Calculated density of states near the Fermi level and substitution energy across point defects in crystals that contain cadmium

For 6 point defects in crystals that contain cadmium, we calculate the density of states near the Fermi level and substitution energy with PBE, running the calculations in CP2K, and collect the results in the table below.

```
crystal     crystal structure                      defect  DOS within 0.4 eV of the Fermi level (states/eV per atom)  substitution energy (eV)
CdSiH6                    R-3  Ga-doped, cell of 32 atoms                                                      0.104                       1.2
CdPbTe2                  R-3m  Sb-doped, cell of 28 atoms                                                      0.220                       1.1
Li4In2CdPd                R3m  Mg-doped, cell of 32 atoms                                                      0.342                       0.2
CdPd5Se                P4/mmm  Al-doped, cell of 28 atoms                                                      0.368                      -1.4
CdSnTe3                   R3m  Sb-doped, cell of 35 atoms                                                      0.560                       0.3
Sc3Ta3Cd2               P-4m2  Zr-doped, cell of 32 atoms                                                      0.939                      -0.3
```

Crystals with a higher substitution energy mostly have a lower density of states near the Fermi level. The trend does not hold for Sb-doped CdSnTe3 and Mg-doped Li4In2CdPd. The substitution energy of Sb-doped CdSnTe3 (0.3 eV) exceeds that of Mg-doped Li4In2CdPd (0.2 eV), while the density of states near the Fermi level of Sb-doped CdSnTe3 (0.560 states/eV per atom) is higher than the 0.342 states/eV per atom of Mg-doped Li4In2CdPd. The substitution energy ranges from -1.4 eV for Al-doped CdPd5Se up to 1.2 eV for Ga-doped CdSiH6.